The table lists maximum shift of a host atom and maximum gap near the Fermi level for 11 point defects in crystals that contain aluminium, calculated with r2SCAN in VASP.

| crystal | crystal structure | defect | max. shift of a host atom (Å) | max. gap near the Fermi level (eV) |
|---|---|---|---|---|
| AlIn2N3 | P3m1 | In vacancy (site 2 of 4), cell of 35 atoms | 0.168 | 0.22 |
| Al2In3As3P2 | R3m | As vacancy (site 2 of 3), cell of 29 atoms | 0.690 | 0.38 |
| AlInAs2 | R3m | As vacancy (next to 3 Al and 1 In), cell of 27 atoms | 0.977 | 0.54 |
| AlGa3In4N8 | P3m1 | Al-on-Ga antisite (site 3 of 3), cell of 48 atoms | 0.057 | 0.55 |
| InAlSb2 | R3m | In interstitial, cell of 29 atoms | 0.285 | 0.76 |
| Al2GaInN4 | P-42m | N interstitial, cell of 33 atoms | 0.679 | 1.33 |
| Al2InN3 | P3m1 | N vacancy (site 2 of 6), cell of 35 atoms | 0.118 | 1.54 |
| Sc2Al2InN5 | R-3m | Al vacancy, cell of 39 atoms | 0.146 | 1.95 |
| ScAlInN3 | P3m1 | Al-on-In antisite, cell of 24 atoms | 0.123 | 2.01 |
| MgAl4CdO8 | F-43m | O vacancy (next to 3 Al and 1 Mg), cell of 27 atoms | 0.115 | 2.36 |
| AlCl3 | – | Al vacancy, sheet, cell of 31 atoms | 0.732 | 3.00 |

The largest maximum gap near the Fermi level in the table belongs to the Al vacancy in AlCl3, at 3.00 eV. At the other end is the In vacancy in AlIn2N3, with 0.22 eV. For these crystals, the maximum gap near the Fermi level and the maximum shift of a host atom show no evident connection. A close match in maximum gap near the Fermi level does not mean a close maximum shift of a host atom: the As vacancy in AlInAs2 (0.54 eV, 0.977 Å) and the Al-on-Ga antisite in AlGa3In4N8 (0.55 eV, 0.057 Å) show this.